# Crystals of space group P-4m2: volume per atom, formation energy and density

For 9 crystals of space group P-4m2, volume per atom, formation energy and density were computed with PBE, using VASP, and are collected below. Unlike the other columns, the mean atomic mass was not obtained from the calculations. It follows from the formula.

```
crystal         volume per atom (Å³)  mean atomic mass (u)  formation energy (eV/atom)  density (g/cm³)
Ba2PbP2                        34.00                108.76                     −0.6163              5.3
Cd2TeSe                        32.94                107.85                     −0.5270              5.4
TiNb3Ru8                       15.56                 94.60                     −0.0640             10.1
MgMnTe2                        32.64                 83.61                     −0.5098              4.3
K3NaTe2                        43.25                 65.91                     −0.9799              2.5
AlIn5P6                        25.40                 65.58                     −0.2895              4.3
NbBiO4                         12.83                 60.98                     −1.8889              7.9
Ba3SrCa2Mo2O12                 14.94                 48.18                     −2.7021              5.4
Ti4Ni3P8                       13.63                 41.02                     −0.8111              5.0
```

Crystals with a larger volume per atom tend to have a higher mean atomic mass as well, though not in every case. An exception is K3NaTe2 against Cd2TeSe. Its volume per atom is larger (43.25 Å³ against 32.94 Å³), yet its mean atomic mass is lower (65.91 u against 107.85 u). The largest volume per atom in the table belongs to K3NaTe2 (43.25 Å³), the smallest volume per atom to NbBiO4 (12.83 Å³).